This entry gives the calculated minimum direct gaps for 16 crystals that contain boron, obtained with HSE06@PBE in GPAW 26.7.0. The calculations use crystal structures relaxed beforehand with another method, r2SCAN. The formula of each crystal fixes its mean atomic mass, so this column is not a calculated result.

```
crystal     structure  minimum direct gap (eV)  mean atomic mass (u)
Al2BAs3          P3m1                    0.950                 48.26
Al2InBP4           Cm                    1.202                 37.94
AlBAs2             Cm                    1.250                 46.91
B2SbAs             Pm                    1.375                 54.58
GaBAs2          P-4m2                    1.386                 57.59
Al2In2BP5          Cm                    1.673                 44.93
GaB2PN2          P3m1                    1.762                 25.06
B6AsN5             Cm                    2.192                 17.48
B3AsP2           Imm2                    2.583                 28.22
ZrBN2Cl         I-4m2                    4.324                 33.10
GaBN2           P-4m2                    4.939                 27.14
Al3GaB2N6        P3m1                    5.010                 21.36
NaCaBO3          C2/c                    5.062                 20.31
NaMgBO3          C2/c                    5.715                 17.68
KSi2BO6    P2_12_12_1                    7.425                 20.21
B2O3           Cmc2_1                   10.842                 13.92
```

No crystal here exceeds B2O3 in minimum direct gap (10.842 eV), and none falls below Al2BAs3 (0.950 eV). A higher mean atomic mass generally goes along with a smaller minimum direct gap in this table, although the trend is not strict. Al3GaB2N6 runs against this trend. Its mean atomic mass is higher than that of B6AsN5 (21.36 u against 17.48 u), yet its minimum direct gap is larger (5.010 eV against 2.192 eV). Among the crystals that contain oxygen, 4 in number, the minimum direct gap averages 7.261 eV. Among the rest it averages 2.387 eV. Whether all of these crystals can be made does not follow from such calculations. Some exist only on paper.